## Outward shift of the neighbours, density of states near the Fermi level and defect formation energy calculated for point defects in crystals that contain tantalum

The table below lists the outward shift of the neighbours, density of states near the Fermi level and defect formation energy of 12 point defects in crystals that contain tantalum. All values were calculated with PBE in VASP.

| crystal | crystal structure | defect | mean outward shift of neighbours (Å) | DOS within 0.4 eV of the Fermi level (states/eV per atom) | defect formation energy (eV) |
|---|---|---|---|---|---|
| TaNbCN | P3m1 | N-on-C antisite, cell of 36 atoms | 0.0 | 0.481 | -1.9 |
| HfTiTa2Si8 | Pm | Ta-on-Si antisite (site 3 of 8), cell of 24 atoms | 0.1 | 0.441 | 1.4 |
| TaC | P6_3mc | C vacancy (site 1 of 2), cell of 31 atoms | -0.2 | 0.421 | 1.2 |
| Ta2VC3 | P-3m1 | Ta-on-V antisite, cell of 24 atoms | 0.0 | 0.389 | -0.3 |
| TaNb2C3 | Immm | C vacancy (site 1 of 2), cell of 29 atoms | 0.1 | 0.370 | 0.3 |
| HfTaN2 | P-6m2 | Ta vacancy, cell of 35 atoms | 0.1 | 0.342 | 2.2 |
| Ta2WMoN4 | P-6m2 | Ta-on-W antisite, cell of 32 atoms | 0.0 | 0.313 | -2.0 |
| HfTi2TaSi8 | Pm | Si vacancy (site 3 of 8), cell of 23 atoms | 0.0 | 0.306 | 0.9 |
| TiTaCN | R3m | Ta vacancy, cell of 27 atoms | 0.1 | 0.283 | 2.7 |
| Ti2TaNbC4 | P2/m | Ti vacancy (site 2 of 2), cell of 31 atoms | 0.1 | 0.273 | 6.3 |
| ZrTa2C3 | Pmmn | Ta vacancy (site 1 of 2), cell of 23 atoms | 0.1 | 0.261 | 5.7 |
| Hf2Ta3C5 | R-3m | Ta vacancy (site 2 of 2), cell of 29 atoms | 0.0 | 0.231 | 4.5 |

At the top end, the defect formation energy of the Ti vacancy in Ti2TaNbC4 was 6.3 eV. At the bottom end was the Ta-on-W antisite in Ta2WMoN4, with a defect formation energy of -2.0 eV. When the crystals were compared, those with a higher defect formation energy mostly had a lower density of states near the Fermi level. The Ta-on-Si antisite in HfTiTa2Si8 and the Ta-on-W antisite in Ta2WMoN4 went against this. With 1.4 eV, the Ta-on-Si antisite in HfTiTa2Si8 had a higher defect formation energy than the Ta-on-W antisite in Ta2WMoN4, which had -2.0 eV. Even so, the density of states near the Fermi level of the Ta-on-Si antisite in HfTiTa2Si8, 0.441 states/eV per atom, was higher than that of the Ta-on-W antisite in Ta2WMoN4, 0.313 states/eV per atom. The defect energies were for neutral defects, with atoms exchanged with the pure elements.